Calculated band gaps for crystals that contain fluorine

This table collects calculated band gaps for 9 crystals that contain fluorine. The method throughout is LDA, and the program is GPAW 26.7.0. All structures were first relaxed with PBEsol. Only then were the listed properties calculated, with a different method. Unlike the other columns, the mean atomic mass was not calculated but simply taken from the formula.

```
crystal	band gap (eV)	mean atomic mass (u)
Na4TlBrF4 (R-3m)	0.5	45.22
RbKMg2F6 (P4/mmm)	7.0	28.72
Cs2Pb2Br3F3 (Pmm2)	2.7	97.69
YF3 (ReO3 type)	7.1	36.48
Cd2PF (R-3m)	0.0	68.70
YScF6 (Fm-3m)	6.6	30.98
BiCN2F (Cmcm)	1.4	53.60
LiAuF6 (R-3)	2.1	39.74
MgF2 (rutile)	6.8	20.77
```

The mean atomic mass and the band gap tend to run in opposite directions here. Where the mean atomic mass is higher, the band gap is mostly smaller. One exception is Cs2Pb2Br3F3. Its mean atomic mass is higher than that of Na4TlBrF4 (97.69 u against 45.22 u), yet its band gap is larger (2.7 eV against 0.5 eV). Among these crystals the band gap is largest for YF3 and smallest for Cd2PF, with values of 7.1 eV and 0.0 eV. Calculated band gaps at the LDA level are usually below the measured ones. Whether all of these crystals can be prepared is not something these calculations can answer. Some are known only from calculations.